Density of states near the Fermi level, density and product of resistivity and mean free path of crystals of space group Immm

The table below lists density of states near the Fermi level, density and product of resistivity and mean free path for 12 crystals of space group Immm, calculated with r2SCAN in the unnamed code.

```
crystal,DOS within 0.2 eV of the Fermi level (states/eV per atom),density (g/cm³),resistivity × mean free path (×10⁻¹⁶ Ω m²)
PtRu2,0.78,15.6,6.1
CoW2B2,0.46,14.7,10.4
NiW2B2,0.29,14.5,17.2
Rh2Ru,0.90,12.5,5.3
Cu2Ru,0.99,10.2,5.8
VMo3,0.47,9.4,7.9
TiMo3,0.62,8.9,8.6
Hf2AlSi2,0.39,8.8,15.5
Ti2TaC3,0.25,8.3,10.9
Lu2AlSi2,0.43,7.6,14.9
Nb3Al,0.91,7.2,9.9
Nb2NiSi2,0.26,7.1,29.4
```

The highest density of states near the Fermi level in the table belongs to Cu2Ru at 0.99 states/eV per atom, the lowest to Ti2TaC3 at 0.25 states/eV per atom. Product of resistivity and mean free path generally runs against density of states near the Fermi level: crystals whose density of states near the Fermi level is higher mostly have a smaller product of resistivity and mean free path.

NiW2B2 and Ti2TaC3 run against this tendency. NiW2B2 has the higher density of states near the Fermi level, 0.29 states/eV per atom against 0.25 states/eV per atom, yet its product of resistivity and mean free path is larger: 17.2 ×10⁻¹⁶ Ω m² against 10.9 ×10⁻¹⁶ Ω m². Mean density of states near the Fermi level is 0.89 states/eV per atom for the 3 crystals that contain ruthenium and 0.45 states/eV per atom for the rest.